For 14 crystals that contain molybdenum, the electron mean free path at 300 K and c-axis phonon-limited resistivity at 300 K were computed with PBEsol in the unnamed plane-wave code. The table shows them.

| crystal | electron mean free path at 300 K (nm) | c-axis phonon-limited resistivity at 300 K (μΩ cm) |
|---|---|---|
| TiMoN2 (P312) | 5 | 72.00 |
| TaPt6Mo (P-6m2) | 7 | 63.34 |
| CoCuRhMo (I-4m2) | 4 | 55.34 |
| TaMoC2 (P-3m1) | 3 | 40.92 |
| VMoC2 (P-3m1) | 2 | 34.04 |
| TaMoN (R3m) | 3 | 32.23 |
| VMoN2 (P312) | 4 | 26.53 |
| TaReMoP3 (P-6) | 7 | 25.82 |
| Al5Mo (R32) | 11 | 18.12 |
| W3Mo (P4_2/mmc) | 10 | 14.80 |
| TaWMoP3 (P-6) | 12 | 14.24 |
| TaMo2 (P4/mmm) | 19 | 5.08 |
| NbWMo (I4mm) | 24 | 4.45 |
| TaW5Mo2 (I4/mmm) | 21 | 4.44 |

TiMoN2 has the highest c-axis phonon-limited resistivity at 300 K in the table (72.00 μΩ cm). The lowest c-axis phonon-limited resistivity at 300 K belongs to TaW5Mo2 (4.44 μΩ cm). Crystals with a higher c-axis phonon-limited resistivity at 300 K mostly have a shorter electron mean free path at 300 K, though not without exceptions. Compare TiMoN2 with VMoC2: c-axis phonon-limited resistivity at 300 K 72.00 μΩ cm against 34.04 μΩ cm, electron mean free path at 300 K 5 nm against 2 nm. The c-axis phonon-limited resistivity at 300 K of TiMoN2 is higher, and still its electron mean free path at 300 K is longer. For the 4 crystals that contain tungsten, the c-axis phonon-limited resistivity at 300 K averages 9.48 μΩ cm. The remaining crystals average 37.34 μΩ cm.

Some of these crystals exist only on paper, and calculations like these do not tell whether all of them can be made.